Computed degree of spin polarisation near the Fermi level, density of states near the Fermi level and maximum atomic spin moment for a set of crystals that contain nickel

VASP calculations at the r2SCAN level supplied the degree of spin polarisation near the Fermi level, density of states near the Fermi level and maximum atomic spin moment of the 13 crystals that contain nickel collected here. The structures themselves come from an earlier relaxation with PBE.

| crystal | structure | degree of spin polarisation (%) | DOS within 0.2 eV of the Fermi level (states/eV per atom) | max. spin moment of an atom (μB) |
|---|---|---|---|---|
| MnCoNi2 | Pmmm | 45 | 0.54 | 3.62 |
| MnNiAs | half-Heusler | 75 | 0.30 | 3.89 |
| Ni2CuO3 | P-3m1 | 100 | 0.43 | 1.56 |
| FeNi3 | C2/m | 72 | 1.00 | 3.03 |
| NiPt | P4/nmm | 57 | 0.96 | 0.85 |
| TiCoNiCu | P4mm | 2 | 0.35 | 1.26 |
| GdNiRuSi2 | I-4m2 | 6 | 0.45 | 6.83 |
| Ni2PdPt | P4mm | 62 | 0.93 | 0.87 |
| HfCoNiSi2 | I-4m2 | 3 | 0.39 | 0.93 |
| MnFe3Ni2Pd2 | P4mm | 60 | 0.67 | 3.82 |
| CoNiCu2 | Pmm2 | 49 | 0.66 | 1.97 |
| MnNi3Pt3Ru | P4mm | 43 | 0.63 | 3.94 |
| Co2Ni2PtSi3 | Pm | 16 | 0.52 | 1.38 |

There is no obvious trend linking maximum atomic spin moment to density of states near the Fermi level among these crystals. With maximum atomic spin moments of 3.89 μB and 3.82 μB, MnNiAs and MnFe3Ni2Pd2 are almost level in maximum atomic spin moment, but not in density of states near the Fermi level, where they reach 0.30 states/eV per atom and 0.67 states/eV per atom. Averaged over the 4 crystals that contain manganese, the maximum atomic spin moment comes to 3.82 μB. For the others it is 2.08 μB. Across the table, maximum atomic spin moments run from 0.85 μB for NiPt to 6.83 μB for GdNiRuSi2. Some of the crystals in this list exist only on paper, and calculations of this kind do not reveal which of them can be made.